# Crystals that contain oxygen, density of states near the Fermi level and density

Below are density of states near the Fermi level and density for 11 crystals that contain oxygen. The values were computed with PBE, using Quantum ESPRESSO 7.5.

```
crystal            structure  DOS within 0.2 eV of the Fermi level (states/eV per atom)  density (g/cm³)
LaTiO3                   R-3                                                       0.42             5.59
ReMoO6                P4/mmm                                                       0.16             5.76
SrMoO3      cubic perovskite                                                       0.38             6.02
BaAl2SnO6             P4/mmm                                                       0.24             6.10
LaTiO3      cubic perovskite                                                       0.43             6.30
Sr2TiIrO6               I4/m                                                       0.46             6.88
KRu2BiO6              P4/mmm                                                       0.52             7.35
CaTaFePbO6             F-43m                                                       0.42             8.06
BaYAu2O5              P4/mmm                                                       0.38             8.08
Li2IrOsO6                R-3                                                       0.43             8.17
Tl2CO                   P3m1                                                       0.23             9.44
```

Density of states near the Fermi level: maximum 0.52 states/eV per atom (KRu2BiO6), minimum 0.16 states/eV per atom (ReMoO6). In this table, density does not follow density of states near the Fermi level in any clear way.